**Calculated layer spacing, interlayer binding energy and mean nearest-neighbour distance of sheets that contain iodine**

The table below lists the layer spacing, interlayer binding energy and mean nearest-neighbour distance of 6 sheets that contain iodine. All values were calculated with PBE+D3(BJ) in Quantum ESPRESSO.

```
crystal                          form  layer spacing (Å)  binding energy of the two layers (J/m²)  mean nearest-neighbour distance (Å)
CuI      turned 180°, I over a hollow              7.098                                    0.323                               2.5950
Cd2AsI      parallel, I over a hollow              7.257                                    0.287                               2.6907
Al2GeI2           parallel, I over Ge              9.941                                    0.278                               2.7370
Zn2PI           turned 180°, I over P              7.566                                    0.228                               2.4058
CdI2            turned 180°, I over I              7.612                                    0.136                               3.0044
PbI2               parallel, I over I              7.899                                    0.120                               3.2404
```

In general, the mean nearest-neighbour distance rises with the layer spacing, though not in every case. Al2GeI2 and CdI2 run against this tendency. Al2GeI2 has the larger layer spacing (9.941 Å against 7.612 Å), yet its mean nearest-neighbour distance is smaller (2.7370 Å against 3.0044 Å). With layer spacings of 7.566 Å and 7.612 Å, Zn2PI and CdI2 are close in layer spacing. In mean nearest-neighbour distance they are far apart, at 2.4058 Å and 3.0044 Å. The layer spacing ranges from 7.098 Å for CuI to 9.941 Å for Al2GeI2.